The following table gives Fermi velocity and maximum atomic spin moment for 7 crystals of space group R-3m that contain tellurium. These are calculated values, obtained with FLEUR at the WC level. Before these calculations, all structures had been relaxed using PBEsol. Mean atomic mass is included for reference. It is set by the formula and is not a calculated quantity.

| crystal | mean Fermi velocity (×10⁵ m/s) | mean atomic mass (u) | max. spin moment of an atom (μB) |
|---|---|---|---|
| RbNdTe2 | 0.26 | 121.2 | 3.207 |
| NdTlTe2 | 0.32 | 151.0 | 3.224 |
| Eu2TeS | 1.58 | 115.9 | 6.754 |
| KNdTe2 | 0.26 | 109.6 | 3.207 |
| CsNdTe2 | 0.26 | 133.1 | 3.209 |
| Mn2TeS | 2.31 | 67.4 | 3.662 |
| RbSmTe2 | 0.70 | 122.8 | 5.422 |

Splitting the table, the 4 crystals that contain neodymium give a mean Fermi velocity of 0.28 ×10⁵ m/s and the others 1.53 ×10⁵ m/s. The data suggest that the maximum atomic spin moment is generally larger for crystals with a higher Fermi velocity. This does not hold for every pair. Mn2TeS has the higher Fermi velocity (2.31 ×10⁵ m/s against 1.58 ×10⁵ m/s for Eu2TeS), yet its maximum atomic spin moment is smaller: 3.662 μB against 6.754 μB.